### Crystals with the cubic perovskite structure: lattice parameter a and density

The following table gives calculated lattice parameter a and density for 10 crystals with the cubic perovskite structure. The calculations used SevenNet-0 and were carried out with SevenNet 0.13.0. Mean atomic masses are included for reference. They follow from the formula of each crystal.

| crystal | a (Å) | density (g/cm³) | mean atomic mass (u) |
|---|---|---|---|
| BaPbO3 | 4.359 | 7.871 | 79 |
| EuTiO3 | 3.936 | 6.751 | 50 |
| KAgF3 | 4.388 | 4.010 | 41 |
| KTaO3 | 4.030 | 6.800 | 54 |
| CsTlCl3 | 5.586 | 4.227 | 89 |
| CsTlI3 | 6.274 | 4.828 | 144 |
| SrPbO3 | 4.290 | 7.212 | 69 |
| TaZnO3 | 3.998 | 7.648 | 59 |
| KNbO3 | 4.058 | 4.473 | 36 |
| CsPbI3 | 6.397 | 4.573 | 144 |

Within the table, the lattice parameter a is largest for CsPbI3, at 6.397 Å, and smallest for EuTiO3, at 3.936 Å. A larger lattice parameter a goes, for most of the crystals, with a higher mean atomic mass. The tendency does not hold for KAgF3 and TaZnO3. Although the lattice parameter a of KAgF3 is larger (4.388 Å compared with 3.998 Å), its mean atomic mass, 41 u, is lower than that of TaZnO3, 59 u. Of the crystals listed, 3 contain caesium. Their mean lattice parameter a is 6.086 Å, against 4.151 Å for the remainder.